## Calculated density of states near the Fermi level, change in volume per atom and distance to the site's neighbours of mercury-doped crystals

This memo collects calculated density of states near the Fermi level, change in volume per atom and distance to the site's neighbours for 16 mercury-doped crystals. The calculations were run with r2SCAN in VASP 6.6.1.

| crystal | crystal structure | defect | DOS within 0.4 eV of the Fermi level (states/eV per atom) | change in volume (%) | mean distance to neighbours (Å) |
|---|---|---|---|---|---|
| AlAs | rock salt | Hg-doped, cell of 32 atoms | 0.36 | 1.77 | 2.7615 |
| LaIn5Ir | P4/mmm | Hg-doped, cell of 28 atoms | 0.33 | -0.22 | 3.3238 |
| TiAl2 | I4_1/amd | Hg-doped, cell of 24 atoms | 0.43 | 1.40 | 2.8515 |
| In | hcp | Hg-doped, cell of 36 atoms | 0.46 | -0.16 | 3.3320 |
| LaIn5Rh | P4/mmm | Hg-doped, cell of 28 atoms | 0.34 | -0.25 | 3.3236 |
| Al4Ag3 | R3m | Hg-doped, cell of 28 atoms | 0.26 | 1.40 | 2.9020 |
| InAuSb2 | P3m1 | Hg-doped, cell of 36 atoms | 0.55 | 1.07 | 2.8721 |
| Al5Rh4Ir | P4/m | Hg-doped, cell of 30 atoms | 0.23 | 2.06 | 2.6896 |
| AuPd | R-3m | Hg-doped, cell of 32 atoms | 0.61 | 0.52 | 2.8624 |
| GaCuS2 | R-3m | Hg-doped, cell of 28 atoms | 0.35 | 2.26 | 2.7090 |
| NbAl10W | P312 | Hg-doped, cell of 48 atoms | 0.37 | 1.19 | 2.8714 |
| In2Au | antifluorite | Hg-doped, cell of 24 atoms | 0.31 | 0.28 | 2.9064 |
| InPt7 | Fm-3m | Hg-doped, cell of 32 atoms | 0.99 | 0.11 | 2.8343 |
| Al5Co2 | P6_3/mmc | Hg-doped, cell of 28 atoms | 0.33 | 2.58 | 2.6515 |
| InBi | zinc blende | Hg-doped, cell of 32 atoms | 0.21 | -0.25 | 2.8910 |
| Al2Pt | antifluorite | Hg-doped, cell of 24 atoms | 0.37 | 1.96 | 2.6931 |

The density of states near the Fermi level ranges from 0.21 states/eV per atom for Hg-doped InBi to 0.99 states/eV per atom for Hg-doped InPt7. There is no clear connection between the change in volume per atom and the density of states near the Fermi level of these crystals.